Listed below are the density, band gap, effective electron mass and lattice parameter a of 6 crystals of space group Pmc2_1, as obtained from calculations at the HSE06 level with VASP 6.6.1. It should be kept in mind that such calculations do not show whether every one of these crystals can be synthesised. Some are known only on paper.

| crystal | density (g/cm³) | band gap (eV) | electron mass (mₑ) | a (Å) |
|---|---|---|---|---|
| ZnBeS2 | 3.39 | 4.4 | 0.38 | 3.60 |
| MgAlNO | 3.05 | 4.2 | 0.31 | 3.18 |
| ZnBeTe2 | 5.37 | 2.4 | 0.31 | 4.13 |
| ZnAlNO | 4.58 | 3.4 | 0.28 | 3.15 |
| AlCdNO | 5.50 | 1.9 | 0.25 | 3.22 |
| MgZnSe2 | 4.16 | 2.9 | 0.17 | 4.11 |

An inverse relation between density and band gap is apparent. Crystals whose density is higher generally have a smaller band gap, though not in every case. An exception is ZnBeS2. Its density (3.39 g/cm³) is higher than that of MgAlNO (3.05 g/cm³), yet its band gap, 4.4 eV, is larger than the 4.2 eV of MgAlNO. With a density of 5.50 g/cm³, AlCdNO stands at the top of the set. MgAlNO stands at the bottom, with 3.05 g/cm³.